## Formation energy, effective electron mass and minimum direct gap calculated for crystals of space group Cmmm that contain chlorine

Using GPAW 26.7.0, the formation energy, effective electron mass and minimum direct gap were calculated at the PBEsol level for 9 crystals of space group Cmmm that contain chlorine, and the values are summarised in the following table.

| crystal | formation energy (eV/atom) | electron mass (mₑ) | minimum direct gap (eV) |
|---|---|---|---|
| Cs2Ca2BrCl5 | −2.317 | 0.372 | 5.04 |
| Cs2Ba2BrCl5 | −2.285 | 0.453 | 4.49 |
| Rb2Ca2BrCl5 | −2.263 | 0.407 | 4.65 |
| K2Ca2BrCl5 | −2.224 | 0.444 | 4.47 |
| Rb6BrCl5 | −1.940 | 0.348 | 4.42 |
| RbKAl2Cl8 | −1.679 | 0.478 | 3.62 |
| KAl2TlCl8 | −1.484 | 0.614 | 3.73 |
| Cs2Sn2BrCl5 | −1.476 | 0.108 | 0.43 |
| Cs2Ge2BrCl5 | −1.386 | 0.102 | 0.46 |

At 5.04 eV, the minimum direct gap of Cs2Ca2BrCl5 is the largest in the set. The smallest value, 0.43 eV, belongs to Cs2Sn2BrCl5. A higher formation energy is, on the whole, accompanied by a smaller minimum direct gap. This tendency is not without exceptions. Rb2Ca2BrCl5 has a higher formation energy than Cs2Ba2BrCl5 (−2.263 eV/atom against −2.285 eV/atom), yet its minimum direct gap is larger (4.65 eV against 4.49 eV).